Computed maximum gap near the Fermi level and maximum atomic spin moment for point defects in crystals that contain fluorine

For 6 point defects in crystals that contain fluorine, the maximum gap near the Fermi level and maximum atomic spin moment were obtained from LDA calculations in SIESTA 5.4.2 and are collected in the following table. The structures used here were obtained from a preceding relaxation with r2SCAN.

| crystal | crystal structure | defect | max. gap near the Fermi level (eV) | max. spin moment of an atom (μB) |
|---|---|---|---|---|
| LiHF2 | R-3m | O-doped, cell of 32 atoms | 6.600 | 0.8 |
| LiF | rock salt | F vacancy, cell of 31 atoms | 6.122 | 0.1 |
| BaClF | P4/nmm | Se-doped, cell of 24 atoms | 4.438 | 0.8 |
| SrCa2F6 | I4/mmm | 10% In | 3.775 | 0.5 |
| CaF2 | fluorite | Te-doped, cell of 24 atoms | 3.106 | 1.2 |
| Cs2IF | P4/mbm | Te-doped, cell of 32 atoms | 1.973 | 0.7 |

Of all entries, O-doped LiHF2 shows the largest maximum gap near the Fermi level (6.600 eV) and Te-doped Cs2IF the smallest (1.973 eV). For the crystals in the table, the maximum gap near the Fermi level gives no clear indication of the maximum atomic spin moment.